This table brings together 9 crystals of space group Cm and their band gaps. The numbers come from LDA calculations run in GPAW. The atomic positions and cell shapes were relaxed in advance, using PBE+D3(BJ). The mean atomic mass is fixed by the formula, so it is not a calculated result like the rest.

```
crystal,band gap (eV),mean atomic mass (u)
V2AsPS6,0.00,40.01
VSn2Se4S2,0.00,74.26
In4Se3S,0.16,91.03
Zr2Hf2Se3S5,0.27,78.05
TiSn2Se5S,0.00,79.13
Bi3SbTe3Se3,0.19,136.84
NbWSe3S,0.00,90.95
WMoO4,0.77,57.30
Hf3Se2S4,0.50,91.29
```

Knowing the band gap of a crystal here tells you little about its mean atomic mass.